Using VASP and G0W0@PBE, we determined the minimum direct gaps of 6 crystals that contain silicon. The table summarizes these results. The geometries were taken from an earlier relaxation with r2SCAN. The mean atomic mass was not a result of the calculations but followed from the chemical formula.

| crystal | minimum direct gap (eV) | mean atomic mass (u) |
|---|---|---|
| HfSiC2 (P3m1) | 1.653 | 57.65 |
| SiSn3O8 (P2/m) | 3.173 | 42.68 |
| HfSiO4 (P-4m2) | 4.260 | 45.10 |
| SnSiO4 (Cmmm) | 4.317 | 35.13 |
| Zr2HfSiO8 (Pm) | 4.547 | 43.08 |
| SiO2 (I-42d) | 9.030 | 20.03 |

- The extremes of the minimum direct gap were 9.030 eV for SiO2 and 1.653 eV for HfSiC2.
- The data showed a general tendency for the mean atomic mass to be lower where the minimum direct gap was larger.
- The tendency did not hold for HfSiO4 compared with SiSn3O8: with a larger minimum direct gap (4.260 eV against 3.173 eV), HfSiO4 had a higher mean atomic mass, 45.10 u against 42.68 u.